The table below lists the volume per atom, density and formation energy of 10 crystals that contain titanium, as calculated with PET-OMAD-S in UPET. It should be kept in mind that the mean atomic mass follows from the formula alone and is not a computed result.

```
crystal	mean atomic mass (u)	volume per atom (Å³)	density (g/cm³)	formation energy (eV/atom)
TiTaWC3 (P3m1)	75	10.358	12.0	-0.55
TiPtMo6 (Pm-3)	102	15.377	11.1	-0.10
Ti2Ta2CN (P3m1)	81	12.927	10.4	-0.97
TiTe (NiAs type)	88	20.478	7.1	-0.69
Ti2MoCN2 (P3m1)	39	9.641	6.7	-1.22
TiNb2B6 (R-3m)	33	8.865	6.2	-0.91
ZrTi (P-3m1)	70	19.557	5.9	0.05
Ti7TaSiC3 (Cm)	48	14.398	5.6	-0.46
ZrTi2PbS6 (P4/mmm)	59	19.478	5.0	-0.86
Ti2CS (P6_3/mmc)	35	12.085	4.8	-1.40
```

A higher mean atomic mass is generally accompanied by a higher density in this table. Consider, as a counterexample, ZrTi2PbS6 and TiNb2B6. The mean atomic mass is 59 u for ZrTi2PbS6 and 33 u for TiNb2B6, whereas the density is 5.0 g/cm³ and 6.2 g/cm³, so the density of ZrTi2PbS6 is lower despite its higher mean atomic mass. One might expect ZrTi2PbS6, with its heavier atoms, to be the denser of the two. It is not, because each atom takes up more room: 19.478 Å³ as against 8.865 Å³ for TiNb2B6. As density equals mean atomic mass divided by volume per atom, this is the whole explanation. For the 3 crystals that contain tantalum, the mean density amounts to 9.3 g/cm³, compared with 6.7 g/cm³ for the remainder of the table.